Crystals that contain sodium and their density, volume per atom and band gap

We calculated the density, volume per atom and band gap of 13 crystals that contain sodium with PBE+D3(BJ), using VASP. The results are given in the table. Measured band gaps are usually larger than those calculated with PBE+D3(BJ).

| crystal | density (g/cm³) | volume per atom (Å³) | band gap (eV) |
|---|---|---|---|
| Na2CdPb (F-43m) | 6.20 | 24.5 | 0.0 |
| Na4Au2CS (Amm2) | 5.82 | 18.9 | 0.0 |
| NaIn2CuI8 (P3m1) | 5.58 | 33.0 | 0.0 |
| NaSn2 (Fd-3m) | 5.02 | 28.7 | 0.0 |
| NaLiNbSe2 (P3m1) | 4.49 | 20.8 | 0.0 |
| NaCuF2 (P4/mmm) | 4.34 | 11.9 | 0.0 |
| NaGaTeSe (P3m1) | 4.27 | 29.1 | 0.0 |
| NaNbSe2O7 (Cmcm) | 4.18 | 13.9 | 2.5 |
| Na2ZnSiSe4 (P-3m1) | 3.91 | 24.2 | 0.0 |
| Na2CuBr2Cl (P3m1) | 3.86 | 21.9 | 1.6 |
| NaHS (Pbcm) | 1.93 | 16.1 | 3.2 |
| Na5PF2 (P4/mmm) | 1.91 | 20.0 | 0.0 |
| NaLiH8C6N6O8 (P1) | 1.88 | 9.5 | 4.6 |

The band gap tends to fall as the density rises. For NaNbSe2O7 and Na5PF2 the order is not as expected. NaNbSe2O7 has a higher density (4.18 g/cm³ against 1.91 g/cm³) and a larger band gap (2.5 eV against 0.0 eV).